## Formation energies across crystals that contain sulfur

For 7 crystals that contain sulfur, the formation energies given here were computed with rev-vdW-DF2, using VASP 6.6.1. Unlike the other columns, the mean atomic mass comes from the formula alone and not from the calculations.

| crystal | mean atomic mass (u) | formation energy (eV/atom) |
|---|---|---|
| Nb2W2TeSe4S3 (Cm) | 91.1 | -0.782 |
| HfSnSeS3 (P3m1) | 78.7 | -1.027 |
| TiPt2SnSe6S2 (Cm) | 91.2 | -0.557 |
| WPbSe2S2 (P3m1) | 102.2 | -0.125 |
| WMo2S6 (P3m1) | 63.1 | -1.016 |
| NbPtTe2S2 (P2/m) | 101.2 | -0.487 |
| ReW2MoS8 (P-6m2) | 75.5 | -0.837 |

Crystals with a higher formation energy tend to have a higher mean atomic mass as well, though the trend is not strict. Compare WMo2S6 with HfSnSeS3. The former has the higher formation energy, -1.016 eV/atom against -1.027 eV/atom, but its mean atomic mass is lower, 63.1 u against 78.7 u. The formation energy ranges from -1.027 eV/atom for HfSnSeS3 to -0.125 eV/atom for WPbSe2S2.